## Table of substitution energy, density of states near the Fermi level and change in volume per atom for zinc-doped crystals that contain iridium

Calculations with r2SCAN in VASP supplied the substitution energy, density of states near the Fermi level and change in volume per atom of the 6 zinc-doped crystals that contain iridium shown in the table.

```
crystal,crystal structure,defect,substitution energy (eV),DOS within 0.4 eV of the Fermi level (states/eV per atom),change in volume (%)
IrO2,rutile,"Zn-doped, cell of 24 atoms",-0.78,0.5,-0.1
LiBeCuIr,F-43m,"Zn-doped, cell of 32 atoms",-0.32,0.2,0.7
InIr3,Cu3Au type,"Zn-doped, cell of 32 atoms",-0.06,0.9,-1.0
Al4CuIr,I422,"Zn-doped, cell of 24 atoms",0.57,0.4,0.0
Li2GaIr,F-43m,"Zn-doped, cell of 32 atoms",0.90,0.3,0.2
AlIr,CsCl type,"Zn-doped, cell of 32 atoms",0.90,0.2,-0.1
```

Crystals with a larger change in volume per atom generally have a lower density of states near the Fermi level. Zn-doped Al4CuIr has a larger change in volume per atom than Zn-doped AlIr (0.0 % against -0.1 %), yet its density of states near the Fermi level is higher, at 0.4 states/eV per atom against 0.2 states/eV per atom.